The table lists the Young's modulus, longitudinal speed of sound and transverse speed of sound of 13 crystals of three elements, all calculated with MACE-MPA-0 in MACE 0.3.16.

```
crystal,structure,Young's modulus (GPa),longitudinal speed of sound (km/s),transverse speed of sound (km/s)
GeSn2Pb3,Imm2,22,2.3,1.06
PtRhW6,P4/mmm,196,4.5,1.95
NaCdSi,P4/nmm,37,3.7,1.95
Al6Cu5Ag,Pmmm,68,4.9,2.04
GaAuO2,R-3m,129,4.5,2.22
AlGa6Sb7,Imm2,65,4.0,2.22
Al3SbAs2,Cmcm,77,4.8,2.44
MgBi2O6,Pmn2_1,126,4.6,2.67
Ta2RuW,P4/mmm,307,5.2,2.68
TiMoN2,R-3m,301,7.7,3.98
Nb3V2N5,Cm,349,8.3,4.24
TaNbAl6,Cmmm,283,7.3,4.46
Ti6CN5,C2/m,459,9.9,5.95
```

The Young's modulus ranges from 22 GPa for GeSn2Pb3 to 459 GPa for Ti6CN5. On the whole, the Young's modulus grows with the longitudinal speed of sound: where the longitudinal speed of sound is higher, the Young's modulus is mostly higher too. Al6Cu5Ag and PtRhW6 run against this trend: Al6Cu5Ag has the higher longitudinal speed of sound (4.9 km/s against 4.5 km/s), yet its Young's modulus is lower, 68 GPa against 196 GPa. Of the crystals in the table, 3 contain nitrogen. Their mean Young's modulus is 370 GPa, against 131 GPa for the remainder.